**Calculated values of minimum optical phonon frequency, mean nearest-neighbour distance and density for crystals of the Cu3Au type**

We calculated the minimum optical phonon frequency, mean nearest-neighbour distance and density of 14 crystals of the Cu3Au type with r2SCAN in VASP 6.6.1. The table reports the results. The mean atomic mass is not a result of the calculations. It follows directly from the formula.

| crystal | mean atomic mass (u) | min. optical phonon at Γ (cm⁻¹) | mean nearest-neighbour distance (Å) | density (g/cm³) |
|---|---|---|---|---|
| BaIn3 | 120.45 | 24.64 | 3.53 | 6.42 |
| SrIn3 | 108.02 | 52.34 | 3.42 | 6.36 |
| CaIn3 | 96.13 | 75.40 | 3.32 | 6.19 |
| MgIn3 | 92.19 | 61.29 | 3.25 | 6.33 |
| AlIn3 | 92.86 | 43.71 | 3.24 | 6.40 |
| TaHg3 | 195.68 | 64.54 | 3.04 | 16.29 |
| Ag3Hg | 131.05 | 79.44 | 2.96 | 11.84 |
| MgTi3 | 41.98 | 169.33 | 2.94 | 3.88 |
| CuAu3 | 163.61 | 80.40 | 2.84 | 16.82 |
| CdPt3 | 174.41 | 111.37 | 2.84 | 17.96 |
| TaPd3 | 125.05 | 105.14 | 2.79 | 13.53 |
| Al3Co | 34.97 | 161.50 | 2.66 | 4.38 |
| Fe3Pd | 68.49 | 121.25 | 2.64 | 8.75 |
| FeNi3 | 57.98 | 211.99 | 2.48 | 8.88 |

The minimum optical phonon frequency ranges from 24.64 cm⁻¹ for BaIn3 to 211.99 cm⁻¹ for FeNi3. Crystals with a higher minimum optical phonon frequency tend to have a smaller mean nearest-neighbour distance. One exception is MgTi3. Its minimum optical phonon frequency of 169.33 cm⁻¹ exceeds the 105.14 cm⁻¹ of TaPd3, but its mean nearest-neighbour distance (2.94 Å) is larger than that of TaPd3 (2.79 Å). Down the group, the minimum optical phonon frequency follows no single direction: MgIn3 61.29 cm⁻¹, CaIn3 75.40 cm⁻¹, SrIn3 52.34 cm⁻¹, BaIn3 24.64 cm⁻¹.